Minimum optical phonon frequency, maximum zone-centre phonon frequency without LO shift and mean nearest-neighbour distance for a set of crystals of space group Imm2

The table below lists the minimum optical phonon frequency, maximum zone-centre phonon frequency without LO shift and mean nearest-neighbour distance of 13 crystals of space group Imm2, calculated with SevenNet-0+D3(BJ) in SevenNet 0.13.0.

```
crystal    min. optical phonon at Γ (cm⁻¹)  max. phonon at Γ, no LO shift (cm⁻¹)  mean nearest-neighbour distance (Å)
Zr2SiSnO8                               81                                   811                               1.9231
Zn5SeS4                                 61                                   297                               2.3417
Ti2SO                                   89                                   421                               2.1745
SnSiO4                                 -85                                  1060                               1.6998
TaNbP2                                 119                                   340                               2.5032
Ti2SiSnO8                               88                                   805                               1.8682
Al5Sb4As                                51                                   314                               2.5772
ZnCd2O3                                 62                                   488                               2.0652
Hf2SiSnO8                               77                                   826                               1.9155
Cd2HgSeS2                               22                                   275                               2.5693
LaSc3O6                                -32                                   682                               2.0906
SrCaZr2O6                              -55                                   769                               2.1636
Ti2SiGeO8                              120                                   836                               1.8437
```

The lowest maximum zone-centre phonon frequency without LO shift is obtained for Cd2HgSeS2 (275 cm⁻¹) and the highest maximum zone-centre phonon frequency without LO shift for SnSiO4 (1060 cm⁻¹). A larger mean nearest-neighbour distance mostly goes together with a lower maximum zone-centre phonon frequency without LO shift in this table. An exception is found for SrCaZr2O6 and ZnCd2O3: SrCaZr2O6 has the larger mean nearest-neighbour distance of the two (2.1636 Å against 2.0652 Å), yet its maximum zone-centre phonon frequency without LO shift is higher (769 cm⁻¹ against 488 cm⁻¹). The 9 crystals that contain oxygen have a mean maximum zone-centre phonon frequency without LO shift of 744 cm⁻¹. For the remaining crystals it is 306 cm⁻¹. A pair with nearly identical mean nearest-neighbour distance is Ti2SO and SrCaZr2O6, at 2.1745 Å and 2.1636 Å. Their values of maximum zone-centre phonon frequency without LO shift, 421 cm⁻¹ and 769 cm⁻¹, are quite different. A steady increase in maximum zone-centre phonon frequency without LO shift is seen when one element is replaced by the next one down its group: Ti2SiSnO8 805 cm⁻¹, Zr2SiSnO8 811 cm⁻¹, Hf2SiSnO8 826 cm⁻¹. Negative values in the phonon table are used to denote imaginary frequencies, and an imaginary frequency indicates that the structure is not stable in this form.